# Net spin moment per atom and mean nearest-neighbour distance of crystals that contain iron

VASP 6.6.1 calculations with PBE gave the net spin moment per atom and mean nearest-neighbour distance of the 13 crystals that contain iron set out in the table. Unlike the other columns, the mean atomic mass is not a computed quantity but follows from the formula.

| crystal | structure | net moment per atom (μB) | mean atomic mass (u) | mean nearest-neighbour distance (Å) |
|---|---|---|---|---|
| MnFeB8 | C2/m | 0.049 | 19.7 | 1.77 |
| LiTiFeO4 | Imm2 | 0.000 | 24.9 | 1.97 |
| AlGaFeF9 | P3m1 | 0.417 | 27.0 | 1.86 |
| TiFe3O6 | R3 | 0.402 | 31.1 | 1.92 |
| K2FeAgF6 | Fm-3m | 0.500 | 35.6 | 2.23 |
| Sr3Fe2O6 | I4/mmm | 0.783 | 42.8 | 2.11 |
| Sr3FeTeO7 | I4mm | 0.376 | 46.5 | 2.14 |
| FeCoNi2 | F-43m | 1.395 | 58.0 | 2.44 |
| KFe2As2 | I4/mmm | 0.329 | 60.1 | 2.56 |
| Mn3Fe2RuAs3 | Amm2 | 1.412 | 66.9 | 2.44 |
| FeCoPd2 | Cm | 1.369 | 81.9 | 2.51 |
| GdFe2Sb2 | I4/mmm | 2.482 | 102.5 | 2.75 |
| TaFePb2Se6 | Fm-3m | 0.415 | 112.5 | 2.70 |

- Mean nearest-neighbour distance runs from 1.77 Å for MnFeB8 up to 2.75 Å for GdFe2Sb2.
- On the whole, crystals with a larger mean nearest-neighbour distance also have a higher mean atomic mass. The tendency is not without exceptions.
- LiTiFeO4 goes against this: its mean nearest-neighbour distance is larger than that of AlGaFeF9 (1.97 Å against 1.86 Å), yet its mean atomic mass is lower (24.9 u against 27.0 u).